Calculated change in volume per atom, distance to the site's neighbours and maximum gap near the Fermi level for point defects in crystals that contain silicon

Below are 13 point defects in crystals that contain silicon. For each one, the table shows the change in volume per atom, distance to the site's neighbours and maximum gap near the Fermi level that come out of our r2SCAN calculations in the unnamed plane-wave code.

| crystal | crystal structure | defect | change in volume (%) | mean distance to neighbours (Å) | max. gap near the Fermi level (eV) |
|---|---|---|---|---|---|
| Si5Ge6Sn | C2 | Ga-doped, cell of 48 atoms | -0.953 | 2.44 | 0.6 |
| SrSiO3 | cubic perovskite | Ca-doped, cell of 40 atoms | -0.857 | 2.55 | 3.9 |
| SiC | wurtzite | Cu-doped, cell of 72 atoms | 0.452 | 2.00 | 1.5 |
| Si7Ge | Cm | 2.38% Al | 0.556 | 2.43 | 0.7 |
| ZnCu2SiSe4 | Pmn2_1 | 12.5% Cd | 0.756 | 2.64 | 0.9 |
| SiO2 | Ibam | Ge-doped, cell of 54 atoms | 0.831 | 1.72 | 6.2 |
| ZrSiGe2O8 | C2/m | Bi-doped, cell of 48 atoms | 1.157 | 2.16 | 1.4 |
| BeAg2SiS4 | I-4 | Sn-doped, cell of 40 atoms | 2.126 | 2.40 | 2.2 |
| SiN2 | Pa-3 | Se-doped, cell of 48 atoms | 2.650 | 2.07 | 2.5 |
| Cu2HgSiTe4 | I-42m | Cd-doped, cell of 32 atoms | 2.938 | 2.82 | 0.2 |
| SnSiO4 | C222_1 | Bi-doped, cell of 24 atoms | 3.159 | 2.11 | 2.0 |
| MgCu2SiS4 | Pmn2_1 | Sb-doped, cell of 32 atoms | 3.349 | 2.51 | 1.2 |
| ZnSiO3 | R-3 | 12.5% Sn | 3.576 | 2.03 | 4.1 |

In this table, maximum gap near the Fermi level and change in volume per atom don't track each other in any clear way. If we scan the change in volume per atom column, ZnSiO3 with 12.5% Sn comes out on top and Ga-doped Si5Ge6Sn ends up at the bottom.